Band gaps of crystals that contain boron

Using VASP with G0W0@PBEsol, the band gaps were calculated for 8 crystals that contain boron, and the results are collected in the table below. For the relaxation of the crystal structures, PBEsol was used, a different method from the one behind these values. The mean atomic mass in the table is not a result of the calculations. It follows directly from the formula of each crystal.

| crystal | structure | mean atomic mass (u) | band gap (eV) |
|---|---|---|---|
| InBSbP | P3m1 | 69.6 | 0.738 |
| LiSiBSe4 | I-4 | 51.7 | 3.583 |
| BAs | wurtzite | 42.9 | 1.698 |
| AlBN2 | C2 | 16.5 | 4.028 |
| GaBSbP | P3m1 | 58.3 | 1.226 |
| BSb | zinc blende | 66.3 | 1.147 |
| AlBSbP | P3m1 | 47.6 | 1.187 |
| Al3BAs2P2 | P3m1 | 37.9 | 1.324 |

In most cases, a crystal with a larger band gap has a lower mean atomic mass. LiSiBSe4 departs from this tendency: its band gap is larger than that of Al3BAs2P2 (3.583 eV against 1.324 eV), yet its mean atomic mass is higher (51.7 u against 37.9 u). The series AlBSbP 1.187 eV, GaBSbP 1.226 eV, InBSbP 0.738 eV changes only one element, which moves down a group of the periodic table. The band gap does not change in a single direction along it. The 4 crystals that contain antimony have a mean band gap of 1.075 eV, while the others have a mean band gap of 2.658 eV. AlBN2 has the largest band gap in the table (4.028 eV), while the smallest band gap belongs to InBSbP (0.738 eV).